Here are the band gaps of 10 crystals of space group C222_1, as obtained from HSE06 calculations with VASP 6.6.1. The crystal structures were relaxed with r2SCAN beforehand, and these calculations use those geometries. The mean atomic mass is given by the composition, so it does not come out of the calculations.

| crystal | band gap (eV) | mean atomic mass (u) |
|---|---|---|
| AlGa2In2Sb5 | 0.72 | 100 |
| SnSe2 | 1.82 | 92 |
| AlIn2B2Sb5 | 0.36 | 89 |
| In3As2P | 0.71 | 88 |
| GeSe2 | 2.09 | 77 |
| SiSe2 | 2.88 | 62 |
| Se2C | 1.59 | 57 |
| SnSiO4 | 4.92 | 35 |
| SiS2 | 3.77 | 31 |
| SiO2 | 7.51 | 20 |

The band gap ranges from 0.36 eV for AlIn2B2Sb5 up to 7.51 eV for SiO2. There is a tendency for the mean atomic mass to be lower where the band gap is larger. Compare AlGa2In2Sb5 with AlIn2B2Sb5: at 0.72 eV against 0.36 eV, the band gap of AlGa2In2Sb5 is larger, while its mean atomic mass of 100 u is higher than the 89 u of AlIn2B2Sb5. SnSe2 and In3As2P are another exception: SnSe2 has the larger band gap (1.82 eV against 0.71 eV), yet its mean atomic mass is higher, at 92 u compared with 88 u for In3As2P.